Listed in the table are the elastic constant C12, elastic constant C13 and formation energy of 14 crystals that contain germanium, computed with PET-OMat-S using the UPET code.

```
crystal      structure  C12 (GPa)  C13 (GPa)  formation energy (eV/atom)
Si3Ge2PbC2        P3m1      56.97         44                        0.60
Ge3Sn3C2           R3m      50.22         24                        0.46
GaGeN2        P6_3/mmc      70.72         69                        0.36
ZrGe5Pb4           I-4      38.29         36                        0.30
Si11GeC2           R3m      50.68         52                        0.25
GePbAsN           P3m1      70.81         16                        0.21
NiMoGe4           R-3m     107.35         89                        0.07
Si4GeC3          P-4m2      61.14        121                        0.06
ZnGeSb2          I-42d      34.04         34                        0.00
Mn2CoCuGeSn      P-6m2     119.73         45                        0.00
ZnGeN2             R3m      95.63         67                       -0.07
Ge5Se4S           R-3m      24.78         37                       -0.20
HfZn2Ge         P4/mmm      81.01         61                       -0.31
Na6GeS           P-6m2      26.36          7                       -0.35
```

The formation energy and the elastic constant C13 seem to vary independently in this set of crystals, with no clear pattern linking them. The mean formation energy is 0.37 eV/atom for the 3 crystals that contain lead and 0.02 eV/atom for all other crystals in the table.